## A table of crystals of space group P3m1 with their shear modulus and bulk modulus

The table lists 10 crystals of space group P3m1 with their shear modulus and bulk modulus, calculated with MACE-MPA-0 in MACE. The mean atomic mass needs no calculation beyond the formula itself.

\begin{tabular}{lrrr}
\hline
crystal & shear modulus (GPa) & mean atomic mass (u) & bulk modulus (GPa) \\
\hline
AuPd2SnSb & 8 & 130.1 & 97.4 \\
Cs2Rb2CuIrC4 & 14 & 74.1 & 30.4 \\
CdCu5O6 & 15 & 43.8 & 115.6 \\
AgAuPd2Sn & 23 & 127.3 & 88.7 \\
Fe2CoNi & 49 & 57.3 & 160.4 \\
Al3FePt4 & 51 & 114.6 & 167.6 \\
MnNiPt & 65 & 102.9 & 151.0 \\
NbCo3Ru2 & 73 & 78.6 & 204.4 \\
Ta3NbCr8 & 76 & 87.6 & 216.4 \\
ZrHf2TaN4 & 152 & 85.6 & 282.5 \\
\hline
\end{tabular}

The shear modulus and the bulk modulus tend to rise together: a higher shear modulus usually means a higher bulk modulus. The tendency does not hold for Cs2Rb2CuIrC4 and AuPd2SnSb. Although Cs2Rb2CuIrC4 has the higher shear modulus, 14 GPa compared with 8 GPa, its bulk modulus of 30.4 GPa is lower than the 97.4 GPa of AuPd2SnSb.

These results say nothing about whether each crystal can be made. Several exist only as calculated structures.